### Crystals that contain indium: calculated formation energy, volume per atom and density

Below are formation energy, volume per atom and density of 10 crystals that contain indium. They come from PBE calculations run in SIESTA.

| crystal | formation energy (eV/atom) | volume per atom (Å³) | density (g/cm³) |
|---|---|---|---|
| Cs2AlInCl6 (Fm-3m) | −1.91 | 31.23 | 3.30 |
| NaInSO (Pmm2) | −1.16 | 21.53 | 3.58 |
| Cs4InTl3I8 (P-3m1) | −1.36 | 51.74 | 4.56 |
| AlGaIn4As6 (C222) | −0.30 | 27.95 | 4.98 |
| In2Se3 (R-3c) | −0.53 | 27.39 | 5.66 |
| In2Sn (antifluorite) | 0.05 | 32.43 | 5.95 |
| Y2In3N5 (Immm) | −0.68 | 13.92 | 7.06 |
| InCu2 (P6_3/mmc) | 0.10 | 15.68 | 8.54 |
| InBiN2 (R-3m) | 0.43 | 15.49 | 9.43 |
| InAg2Au (P3m1) | 0.01 | 19.53 | 11.22 |

Sorting by the formation energy roughly sorts the crystals by the density as well, in the same direction. The tendency does not hold for AlGaIn4As6 and Y2In3N5. AlGaIn4As6 has a higher formation energy (−0.30 eV/atom vs. −0.68 eV/atom). Its density is nonetheless lower (4.98 g/cm³ vs. 7.06 g/cm³).